Reading a table of crystals that contain tin: density and mean nearest-neighbour distance

Consider the following 13 crystals that contain tin. Their density and mean nearest-neighbour distance were calculated using Quantum ESPRESSO 7.5 at the WC level, and the results are given in the table. The mean atomic mass is simply worked out from the formula, and so stands apart from the calculated values.

| crystal | structure | density (g/cm³) | mean atomic mass (u) | mean nearest-neighbour distance (Å) |
|---|---|---|---|---|
| PtSn | NiAs type | 12.9 | 157 | 2.740 |
| AuSn2 | fluorite | 9.6 | 145 | 2.900 |
| AuPd2Sn | P4/mmm | 13.2 | 132 | 2.800 |
| SnTe2 | CdI2 type | 6.9 | 125 | 3.033 |
| ZrRh2Sn | Heusler | 10.2 | 104 | 2.798 |
| Nb3Sn | Cu3Au type | 9.0 | 99 | 2.960 |
| ScGe4Sn3 | Pm-3m | 6.3 | 86 | 2.836 |
| ZrFe2Sn | Heusler | 9.1 | 80 | 2.670 |
| SnP | rock salt | 5.9 | 75 | 2.763 |
| SnP | I4mm | 5.7 | 75 | 2.624 |
| TiSnPb2O6 | P4mm | 8.6 | 68 | 2.080 |
| SnO2 | P3_121 | 5.0 | 50 | 1.959 |
| TiGe2SnO6 | P4mm | 5.3 | 41 | 1.975 |

Crystals with a higher mean atomic mass tend, on the whole, to have a larger mean nearest-neighbour distance as well. This does not hold for every pair. Although the mean atomic mass of PtSn (157 u) is higher than that of Nb3Sn (99 u), the mean nearest-neighbour distance of PtSn is smaller: 2.740 Å against 2.960 Å. Of all the crystals listed, SnTe2 has the largest mean nearest-neighbour distance (3.033 Å) and SnO2 the smallest (1.959 Å).